## The density, effective electron mass and Poisson's ratio of crystals that contain bromine

This table gives 6 crystals that contain bromine and their density, effective electron mass and Poisson's ratio. All values come from PBE+D3 calculations run in CP2K 2026.2.

```
crystal      structure  density (g/cm³)  electron mass (mₑ)  Poisson's ratio
Cs2AgSbBr6       Fm-3m             4.46               0.265           0.3100
CdHgBr4          P-4m2             5.20               0.289           0.3882
Cs3RbBr2Cl2     I4/mmm             3.15               0.413           0.2813
CsRb3Br2Cl2     I4/mmm             2.98               0.413           0.2748
ZnSnBr6             R3             4.60               0.552           0.2752
SnPbBr6             R3             4.82               1.346           0.3133
```

The density and the Poisson's ratio tend to rise together. A higher density usually goes with a higher Poisson's ratio. Compare ZnSnBr6 and Cs2AgSbBr6. The density is 4.60 g/cm³ for ZnSnBr6 and 4.46 g/cm³ for Cs2AgSbBr6. The Poisson's ratio is 0.2752 for ZnSnBr6 and 0.3100 for Cs2AgSbBr6. So ZnSnBr6 has the higher density but the lower Poisson's ratio. CdHgBr4 has the highest Poisson's ratio in the table (0.3882). The lowest belongs to CsRb3Br2Cl2 (0.2748). Averaged over the 3 crystals that contain caesium, the Poisson's ratio is 0.2887. Averaged over the others, it is 0.3256.